# Crystals of space group Immm: mean nearest-neighbour distance, maximum zone-centre phonon frequency without LO shift and Young's modulus

Here are 9 crystals of space group Immm with their mean nearest-neighbour distance, maximum zone-centre phonon frequency without LO shift and Young's modulus. The values were calculated with PBE, using the unnamed plane-wave code.

| crystal | mean nearest-neighbour distance (Å) | max. phonon at Γ, no LO shift (cm⁻¹) | Young's modulus (GPa) |
|---|---|---|---|
| Sc3Al2N5 | 2.1207 | 692 | 361.99 |
| Sc2AlN3 | 2.1402 | 610 | 358.85 |
| TaNbCoRu5 | 2.7289 | 240 | 322.18 |
| Lu2YN3 | 2.3865 | 498 | 314.03 |
| TiVW2O8 | 1.9651 | 716 | 294.85 |
| Zr2NbO6 | 2.1848 | 618 | 257.84 |
| Ni2RuSi6 | 2.3666 | 377 | 143.81 |
| Ge3Se2S | 2.7677 | 177 | 106.70 |
| CdPb2TeSe2 | 3.0231 | 116 | 49.46 |

There is a tendency for a larger mean nearest-neighbour distance to go with a lower maximum zone-centre phonon frequency without LO shift. It is a tendency, not a strict rule. An example that does not fit is Lu2YN3, whose mean nearest-neighbour distance of 2.3865 Å is larger than the 2.3666 Å of Ni2RuSi6, while its maximum zone-centre phonon frequency without LO shift, at 498 cm⁻¹, is higher than the 377 cm⁻¹ of Ni2RuSi6. TiVW2O8 has the highest maximum zone-centre phonon frequency without LO shift in the table, at 716 cm⁻¹. The lowest maximum zone-centre phonon frequency without LO shift belongs to CdPb2TeSe2, at 116 cm⁻¹.